**Computed substitution energy, maximum atomic spin moment and maximum gap near the Fermi level of point defects in crystals that contain germanium**

Each row is one of 8 point defects in crystals that contain germanium. The columns hold substitution energy, maximum atomic spin moment and maximum gap near the Fermi level. The values come from PBEsol calculations run in SIESTA.

```
crystal	crystal structure	defect	substitution energy (eV)	max. spin moment of an atom (μB)	max. gap near the Fermi level (eV)
K2GeF6	P-3m1	Al-doped, cell of 54 atoms	-1.094	0.15	5.851
ZrHfGe2O8	I-4	Ga-doped, cell of 24 atoms	1.235	0.10	3.955
Si3GeO8	C2	Al-doped, cell of 24 atoms	2.504	0.16	4.299
HfGe2N4	Cc	C-doped, cell of 28 atoms	2.841	0.40	0.967
Hf2GeO6	C222	In-doped, cell of 36 atoms	3.316	0.18	4.170
LiTaGeO5	C2/c	Bi-doped, cell of 32 atoms	3.424	0.21	2.321
Si2GeN4	Pm	C-doped, cell of 28 atoms	3.625	0.55	2.746
GeSnO4	Cmmm	N-doped, cell of 24 atoms	3.911	0.76	0.789
```

- The maximum atomic spin moment ranges from 0.10 μB for Ga-doped ZrHfGe2O8 to 0.76 μB for N-doped GeSnO4.
- Where the substitution energy is higher, the maximum atomic spin moment is usually larger too.
- Ga-doped ZrHfGe2O8 and Al-doped K2GeF6 run against this tendency. The substitution energy of Ga-doped ZrHfGe2O8 is higher, at 1.235 eV against -1.094 eV. Yet its maximum atomic spin moment is smaller, at 0.10 μB against 0.15 μB.

All defects are neutral. Their energies refer to atoms exchanged with the pure elements.